For 13 crystals that contain tungsten, the following table gives the Debye temperature and Young's modulus as calculated with PBEsol in VASP 6.6.1.

```
crystal            elastic Debye temperature (K)  Young's modulus (GPa)
W2S5O (I4/mmm)                               351                 117.72
VW (CsCl type)                               313                 193.24
NbWSi2 (Immm)                                395                 209.19
TaNbW2 (Pmmm)                                296                 222.41
NbW (Cmmm)                                   331                 238.38
Al5CuWMo (P4/mmm)                            539                 266.78
TaWN (P3m1)                                  362                 283.87
CoW (Pmma)                                   370                 284.44
HfWSi (Ima2)                                 382                 289.78
WMoO6 (P4/mmm)                               648                 317.37
WMo2Si6 (C222)                               637                 386.37
Cr2WSi6 (C222)                               689                 386.41
TiTaWC3 (I4mm)                               644                 534.50
```

In most cases, a crystal with a higher Young's modulus also has a higher Debye temperature. An exception is TaNbW2: its Young's modulus of 222.41 GPa is higher than that of W2S5O (117.72 GPa), while its Debye temperature of 296 K is lower than that of W2S5O (351 K). TaWN and NbWSi2 form a further exception: TaWN has the higher Young's modulus (283.87 GPa against 209.19 GPa), yet its Debye temperature of 362 K is lower than the 395 K of NbWSi2. TiTaWC3 has the highest Young's modulus in the table, 534.50 GPa, and W2S5O has the lowest, 117.72 GPa.